For 11 crystals of space group C2, the net spin moment per atom and band gap on the k-point mesh were obtained from r2SCAN calculations in VASP and are collected in the following table. The crystal structures had been relaxed beforehand with PBE+U. Gaps under 0.1 eV are given as zero. Unlike the other columns, the mean atomic mass is determined by the composition alone and was not calculated.

| crystal | mean atomic mass (u) | net moment per atom (μB) | gap on the k-point mesh (eV) |
|---|---|---|---|
| Zn3Ni9O16 | 35 | 0.068 | 0.00 |
| Li3V3NiO8 | 24 | 0.400 | 0.37 |
| Li5Cr5Fe2O12 | 25 | 0.042 | 0.17 |
| Na2Co2O3F2 | 28 | 0.000 | 0.54 |
| Li5Cr2Ni5O12 | 26 | 0.542 | 0.00 |
| Ba3V2Si4O14 | 37 | 0.174 | 0.34 |
| V2NiCuO7 | 31 | 0.000 | 1.12 |
| Mn2Cu3PdO6 | 42 | 0.618 | 0.00 |
| Na2Li4V2O7 | 19 | 0.000 | 0.71 |
| Ba6Y2Co4O15 | 55 | 0.000 | 0.72 |
| CoAg5Si2O8 | 49 | 0.249 | 0.00 |

In most cases, the net spin moment per atom is smaller where the band gap on the k-point mesh is larger. An exception is found for Li3V3NiO8 and Zn3Ni9O16. The band gap on the k-point mesh of Li3V3NiO8 is larger (0.37 eV against 0.00 eV), yet its net spin moment per atom is larger (0.400 μB against 0.068 μB).